## Table of calculated work function and density of states near the Fermi level for films that contain titanium

Calculations with RPBE, carried out in SIESTA 5.4.2, provided the work function and density of states near the Fermi level of the 19 films that contain titanium given in the table. The geometries were not relaxed in these calculations but had been optimized earlier with PBE.

```json
[
  {"crystal": "HfTi2TaSi4(010)", "crystal structure": "–", "film": "10 Å, Ta at the surface", "work function (eV)": 3.94, "DOS within 0.2 eV of the Fermi level (states/eV per atom)": 0.65},
  {"crystal": "ZrHfTi2Si4(010)", "crystal structure": "–", "film": "10 Å, Zr at the surface", "work function (eV)": 3.31, "DOS within 0.2 eV of the Fermi level (states/eV per atom)": 0.61},
  {"crystal": "HfTiSi2Ge2(100)", "crystal structure": "C2", "film": "6.6 Å", "work function (eV)": 3.86, "DOS within 0.2 eV of the Fermi level (states/eV per atom)": 0.59},
  {"crystal": "Ti2Zn(110)", "crystal structure": "I4/mmm", "film": "8.5 Å", "work function (eV)": 3.30, "DOS within 0.2 eV of the Fermi level (states/eV per atom)": 1.65},
  {"crystal": "Ti2MnCo(110)", "crystal structure": "P4/mmm", "film": "8.4 Å", "work function (eV)": 3.72, "DOS within 0.2 eV of the Fermi level (states/eV per atom)": 0.78},
  {"crystal": "HfTi2NbSi4(010)", "crystal structure": "–", "film": "10 Å, Nb at the surface", "work function (eV)": 3.76, "DOS within 0.2 eV of the Fermi level (states/eV per atom)": 0.64},
  {"crystal": "ZrTi2C3(10-10)", "crystal structure": "P-3m1", "film": "11.0 Å", "work function (eV)": 3.34, "DOS within 0.2 eV of the Fermi level (states/eV per atom)": 0.49},
  {"crystal": "TiMoC(11-20)", "crystal structure": "P3m1", "film": "6.0 Å", "work function (eV)": 2.89, "DOS within 0.2 eV of the Fermi level (states/eV per atom)": 0.86},
  {"crystal": "HfTi2N3(001)", "crystal structure": "Immm", "film": "13.9 Å", "work function (eV)": 2.86, "DOS within 0.2 eV of the Fermi level (states/eV per atom)": 0.38},
  {"crystal": "Ti2Mo2CN(100)", "crystal structure": "I-4m2", "film": "4.2 Å", "work function (eV)": 3.35, "DOS within 0.2 eV of the Fermi level (states/eV per atom)": 0.75},
  {"crystal": "TiCo2Hg(110)", "crystal structure": "Heusler", "film": "8.6 Å", "work function (eV)": 3.57, "DOS within 0.2 eV of the Fermi level (states/eV per atom)": 0.99},
  {"crystal": "HfTiSi2(010)", "crystal structure": "Pmc2_1", "film": "10.3 Å", "work function (eV)": 3.53, "DOS within 0.2 eV of the Fermi level (states/eV per atom)": 0.70},
  {"crystal": "TiNiSi4(11-20)", "crystal structure": "R-3m", "film": "7.3 Å", "work function (eV)": 4.29, "DOS within 0.2 eV of the Fermi level (states/eV per atom)": 0.47},
  {"crystal": "HfTiSi4(110)", "crystal structure": "F222", "film": "4.3 Å", "work function (eV)": 3.26, "DOS within 0.2 eV of the Fermi level (states/eV per atom)": 0.45},
  {"crystal": "TiNb3N4(11-20)", "crystal structure": "P-6m2", "film": "4.4 Å", "work function (eV)": 3.25, "DOS within 0.2 eV of the Fermi level (states/eV per atom)": 0.75},
  {"crystal": "ZrTiSi2(010)", "crystal structure": "Pmc2_1", "film": "10.4 Å", "work function (eV)": 3.33, "DOS within 0.2 eV of the Fermi level (states/eV per atom)": 0.73},
  {"crystal": "Hf3TiNb2N6(100)", "crystal structure": "C2/m", "film": "20.0 Å", "work function (eV)": 2.14, "DOS within 0.2 eV of the Fermi level (states/eV per atom)": 0.36},
  {"crystal": "Ti4CS(100)", "crystal structure": "I-4m2", "film": "8.9 Å", "work function (eV)": 2.93, "DOS within 0.2 eV of the Fermi level (states/eV per atom)": 0.76},
  {"crystal": "TiN(001)", "crystal structure": "rock salt", "film": "8.5 Å", "work function (eV)": 2.46, "DOS within 0.2 eV of the Fermi level (states/eV per atom)": 0.53}
]
```

A systematic dependence of the work function on the density of states near the Fermi level cannot be identified from these data. When the crystals are divided according to whether they contain nitrogen, the mean work function is 2.81 eV for the 5 that do and 3.50 eV for those that do not. The work function is largest for TiNiSi4(11-20) (4.29 eV) and smallest for Hf3TiNb2N6(100) (2.14 eV).